**Table of volume per atom and Poisson's ratio for crystals of 5 elements**

This table collects calculated volume per atom and Poisson's ratio for 12 crystals of 5 elements, obtained with PET-OMat-S in UPET.

| crystal | volume per atom (Å³) | Poisson's ratio |
|---|---|---|
| Al2Ga2SbAsP2 (P-4) | 23.58 | 0.2444 |
| Ga3In3SbAsP4 (Pm) | 25.54 | 0.2620 |
| Sc6Al3Ga2InN12 (P-1) | 10.62 | 0.2622 |
| Al3GaIn2Sb5As (Cm) | 30.99 | 0.2666 |
| MgAg2HgAs2S6 (P1) | 23.15 | 0.2817 |
| Sc2Al2GaInN6 (Cm) | 12.95 | 0.3045 |
| ZnGa2CdCu2S6 (P1) | 20.35 | 0.3080 |
| Ru2PbAs2H2O10 (C2/m) | 12.22 | 0.3171 |
| ZnAgAuGeTe4 (I-4) | 31.24 | 0.3329 |
| Mn4Fe3Co4Ni4Cu (I4mm) | 11.79 | 0.3352 |
| In2CuAgSe2S2 (P-4) | 25.18 | 0.3458 |
| Ni8Cu2Ag2SnSb3 (I4/mmm) | 14.12 | 0.3911 |

The table shows no clear relation between the Poisson's ratio and the volume per atom. The 4 crystals that contain copper have a mean Poisson's ratio of 0.3450. The others have a mean Poisson's ratio of 0.2839.